Calculated values (PET-OMat-S, UPET 0.3.1) of the volume per atom and density for 20 crystals of two elements follow. The mean atomic mass is not a calculated result. It follows from the formula.

```
crystal     structure  volume per atom (Å³)  mean atomic mass (u)  density (g/cm³)
Hg2Pt    antifluorite                 23.16                 198.8            14.25
BaAg5          P6/mmm                 23.51                 112.8             7.96
AsO2             C2/c                 10.96                  35.6             5.40
PbTe         P6_3/mmc                 43.77                 167.4             6.35
Si2C            Fd-3m                 11.30                  22.7             3.34
Rh3Mo7           P3m1                 15.38                  98.0            10.59
MnB              Cmcm                  8.32                  32.9             6.56
Ag2B3        P6_3/mmc                 11.83                  49.6             6.96
Sn3N4            P31c                 17.38                  58.9             5.62
Al2Se3           R-3c                 21.07                  58.2             4.58
AlW            P4/mmm                 15.54                 105.4            11.26
NiCu           P4/nmm                 11.22                  61.1             9.05
NaSb           P4/mmm                 26.33                  72.4             4.57
MnW3             R-3m                 15.16                 151.6            16.61
Ta2Si       CdI2 type                 17.76                 130.0            12.16
CO2            P3_121                  7.42                  14.7             3.28
TiO2           P6_222                 20.24                  26.6             2.18
LuS2           P4/nmm                 18.71                  79.7             7.07
NaSi2          P4_132                 21.90                  26.4             2.00
ZrC         rock salt                 13.06                  51.6             6.56
```

- The highest density in the table belongs to MnW3 (16.61 g/cm³), the lowest to NaSi2 (2.00 g/cm³).
- The tendency is clear but not strict: a higher mean atomic mass usually means a higher density.
- PbTe and NiCu do not fit. The mean atomic mass is higher for PbTe (167.4 u against 61.1 u), while the density of PbTe is lower (6.35 g/cm³ against 9.05 g/cm³).
- Although the atoms of PbTe are heavier, it is less dense than NiCu, since each atom occupies more volume, 43.77 Å³ against 11.22 Å³.
- NaSb and MnB also break the trend. NaSb has the higher mean atomic mass, 72.4 u against 32.9 u, yet its density is lower than that of MnB, 4.57 g/cm³ against 6.56 g/cm³.
- Why is NaSb less dense than MnB despite heavier atoms? Its volume per atom is larger (26.33 Å³ against 8.32 Å³), and this accounts for the difference.